## Computed minimum direct gaps for a set of crystals that contain arsenic

We begin with a table of 6 crystals that contain arsenic and their minimum direct gaps. The values come from calculations with SCAN+rVV10, carried out in VASP. These calculations start from structures that had been relaxed with r2SCAN, not with the method used for the values themselves. The mean atomic mass in the table is not a result of the calculations. It follows directly from the formula.

| crystal | structure | mean atomic mass (u) | minimum direct gap (eV) |
|---|---|---|---|
| B3AsP2 | P3m1 | 28.22 | 2.980 |
| AlB4As2P3 | R3m | 31.30 | 1.799 |
| AsO2 | C2/c | 35.64 | 2.552 |
| AlGa4As2P3 | R3m | 54.86 | 1.429 |
| AlIn4As2P3 | R3m | 72.90 | 0.674 |
| TiRhAs | half-Heusler | 75.23 | 1.667 |

Crystals with a larger minimum direct gap tend to have a lower mean atomic mass. We should not read too much into this tendency. For AsO2 the minimum direct gap is 2.552 eV and for AlB4As2P3 it is 1.799 eV, so AsO2 has the larger minimum direct gap. Its mean atomic mass, however, is higher, at 35.64 u against 31.30 u. The minimum direct gap of B3AsP2, 2.980 eV, is the largest in the table, while that of AlIn4As2P3, 0.674 eV, is the smallest. The 3 crystals that contain aluminium have a mean minimum direct gap of 1.301 eV, while the others average 2.400 eV.